This entry gives the calculated volume per atom, density and formation energy for 7 crystals of space group I4/mmm, obtained with r2SCAN in the unnamed plane-wave code.

```json
[
  {"crystal": "CuPb2H6", "volume per atom (Å³)": 10.94, "density (g/cm³)": 8.2, "formation energy (eV/atom)": 0.39},
  {"crystal": "AgAuSn", "volume per atom (Å³)": 20.28, "density (g/cm³)": 11.6, "formation energy (eV/atom)": -0.07},
  {"crystal": "YAg2P2", "volume per atom (Å³)": 18.60, "density (g/cm³)": 6.5, "formation energy (eV/atom)": -0.50},
  {"crystal": "CaFe2P2", "volume per atom (Å³)": 14.35, "density (g/cm³)": 4.9, "formation energy (eV/atom)": -0.73},
  {"crystal": "Ti3VC4", "volume per atom (Å³)": 9.79, "density (g/cm³)": 5.1, "formation energy (eV/atom)": -0.93},
  {"crystal": "Rb3Na2Br5", "volume per atom (Å³)": 36.31, "density (g/cm³)": 3.2, "formation energy (eV/atom)": -1.94},
  {"crystal": "Ba3Ga2O6", "volume per atom (Å³)": 15.45, "density (g/cm³)": 6.3, "formation energy (eV/atom)": -2.54}
]
```

Of all entries, AgAuSn has the highest density (11.6 g/cm³) and Rb3Na2Br5 the lowest density (3.2 g/cm³). A higher formation energy generally goes along with a higher density in this table, although the trend is not strict. Compared with Ba3Ga2O6, CaFe2P2 has a higher formation energy (−0.73 eV/atom against −2.54 eV/atom) and still a density that is lower (4.9 g/cm³ against 6.3 g/cm³).